The table lists the defect formation energy and gap between filled and empty levels of 11 point defects in crystals that contain chlorine, calculated with r2SCAN in GPAW 26.7.0.

| crystal | crystal structure | defect | defect formation energy (eV) | gap between filled and empty levels (eV) |
|---|---|---|---|---|
| CsRbICl | P4mm | Cl-on-I antisite, cell of 32 atoms | -0.81 | 4.6 |
| LuYCl6 | P-6 | O interstitial, cell of 25 atoms | 0.58 | 3.9 |
| BaCl2 | Pnma | Ba vacancy, cell of 23 atoms | 1.10 | 2.5 |
| Li6VCl8 | Fm-3m | Cl vacancy (5-fold site), cell of 29 atoms | 4.47 | 1.4 |
| Ba2TlPCl2 | P-6m2 | Cl-on-P antisite, cell of 24 atoms | -3.16 | 0.3 |
| YClO | P4/nmm | Y vacancy, cell of 23 atoms | 14.20 | 0.2 |
| KAuCl4 | P2_1/c | K interstitial, cell of 25 atoms | -2.79 | 0.0 |
| Cu3TeS3Cl | R3m | Cl vacancy, cell of 31 atoms | 2.56 | 0.0 |
| YH2Cl | P6/mmm | Y interstitial, cell of 33 atoms | 0.99 | 0.0 |
| AgCl | rock salt | Ag vacancy, cell of 31 atoms | 0.69 | 0.0 |
| Ag5PS4Cl2 | Amm2 | Ag interstitial, cell of 37 atoms | 1.84 | 0.0 |

No clear link between defect formation energy and gap between filled and empty levels appears in these data. Defect energies here are for neutral defects, with atoms exchanged with the pure elements.